Change in volume per atom, substitution energy and distance to the site's neighbours for a set of point defects in crystals that contain silicon

In the table below, 7 point defects in crystals that contain silicon are listed together with their change in volume per atom, substitution energy and distance to the site's neighbours, which were calculated with r2SCAN using VASP.

| crystal | crystal structure | defect | change in volume (%) | substitution energy (eV) | mean distance to neighbours (Å) |
|---|---|---|---|---|---|
| CaPtSi3 | I4mm | Ba-doped, cell of 25 atoms | 2.52 | 0.4 | 3.31 |
| Ti4Si3Ge | Fmmm | Al-doped, cell of 32 atoms | -0.23 | -0.1 | 2.74 |
| Ni4Pd3SiGe4 | I4mm | Co-doped, cell of 24 atoms | -1.65 | 1.3 | 2.63 |
| Si7Ge9 | P3m1 | In-doped, cell of 48 atoms | 0.78 | 0.9 | 2.56 |
| CoSi2 | fluorite | Rh-doped, cell of 24 atoms | 1.14 | 0.7 | 2.33 |
| Zr3SiO8 | Cmmm | Bi-doped, cell of 24 atoms | 2.17 | 8.3 | 2.23 |
| Si5SnC6 | Cm | In-doped, cell of 36 atoms | 2.55 | 3.3 | 2.18 |

Bi-doped Zr3SiO8 is found to have the highest substitution energy in the table (8.3 eV), while Al-doped Ti4Si3Ge has the lowest (-0.1 eV). A larger distance to the site's neighbours tends to go with a lower substitution energy in this table. An exception is found in Co-doped Ni4Pd3SiGe4 and Rh-doped CoSi2: Co-doped Ni4Pd3SiGe4 has the larger distance to the site's neighbours of the two (2.63 Å against 2.33 Å), yet its substitution energy is higher than that of Rh-doped CoSi2 (1.3 eV against 0.7 eV). A mean substitution energy of 0.7 eV is found for the 3 crystals that contain germanium, compared with 3.2 eV for the rest. For the defect energies, neutral defects were assumed, and atoms were taken as exchanged with the pure elements.